The density, mean nearest-neighbour distance, minimum direct gap and formation energy shown for these 11 crystals that contain magnesium are calculated values, obtained with revPBE+D3(BJ) in CP2K.

```
crystal            density (g/cm³)  mean nearest-neighbour distance (Å)  minimum direct gap (eV)  formation energy (eV/atom)
Mg5TeSe4 (I-4m2)             3.457                               2.5871                     2.17                      -1.070
MgCdS2 (P4/mmm)              4.482                               2.6481                     1.66                      -1.185
MgZn4O5 (R3m)                5.000                               1.9885                     1.03                      -1.568
Mg2As2O7 (C2/m)              3.840                               1.7769                     3.06                      -1.602
Mg2GeSnO6 (R3)               5.192                               1.9693                     3.13                      -2.001
Mg5Cd2O7 (I4/mmm)            5.012                               2.1172                     2.48                      -2.092
Mg5Zn2O7 (I4/mmm)            4.499                               2.1118                     3.40                      -2.283
MgF2 (Imma)                  1.759                               1.9543                     6.51                      -3.208
MgF2 (fluorite)              3.284                               2.1710                     6.94                      -3.322
MgF2 (Pa-3)                  3.250                               2.0547                     6.78                      -3.391
MgF2 (rutile)                2.989                               2.0147                     6.84                      -3.418
```

In most rows, formation energy and minimum direct gap pull in opposite directions: a higher formation energy usually comes with a smaller minimum direct gap. The rule does not hold for every pair. Mg5TeSe4 has a higher formation energy than MgZn4O5 (-1.070 eV/atom against -1.568 eV/atom), yet a larger minimum direct gap (2.17 eV against 1.03 eV). Those that contain fluorine, 4 in all, reach a mean minimum direct gap of 6.77 eV, while the remaining crystals average 2.42 eV.